# Computed maximum gap near the Fermi level and substitution energy of point defects in crystals that contain bismuth

For 8 point defects in crystals that contain bismuth, the maximum gap near the Fermi level and substitution energy were calculated with rev-vdW-DF2 in Quantum ESPRESSO 7.5. The results are given below.

| crystal | crystal structure | defect | max. gap near the Fermi level (eV) | substitution energy (eV) |
|---|---|---|---|---|
| GeBi2Sb2Te7 | P-3m1 | P-doped, cell of 36 atoms | 0.385 | 0.96 |
| SnBiSbSe4 | R3m | As-doped, cell of 28 atoms | 0.254 | 0.94 |
| GeBi2Te4 | R3m | Si-doped, cell of 28 atoms | 0.319 | 0.88 |
| BiSb3Se6 | R3m | Si-doped, cell of 30 atoms | 0.208 | 0.69 |
| SnBiSbTe4 | R3m | Ge-doped, cell of 28 atoms | 0.212 | 0.41 |
| GeBi2Se4 | R3m | Sb-doped, cell of 28 atoms | 0.296 | 0.13 |
| GeBiSbTe4 | R3m | Se-doped, cell of 28 atoms | 0.351 | −0.21 |
| BiI | C2/m | Cl-doped, cell of 24 atoms | 0.644 | −0.38 |

The substitution energy ranges from −0.38 eV for Cl-doped BiI to 0.96 eV for P-doped GeBi2Sb2Te7. No consistent trend links the substitution energy to the maximum gap near the Fermi level across these crystals. For the energies below, the defects are neutral and the pure elements serve as the source and sink of atoms.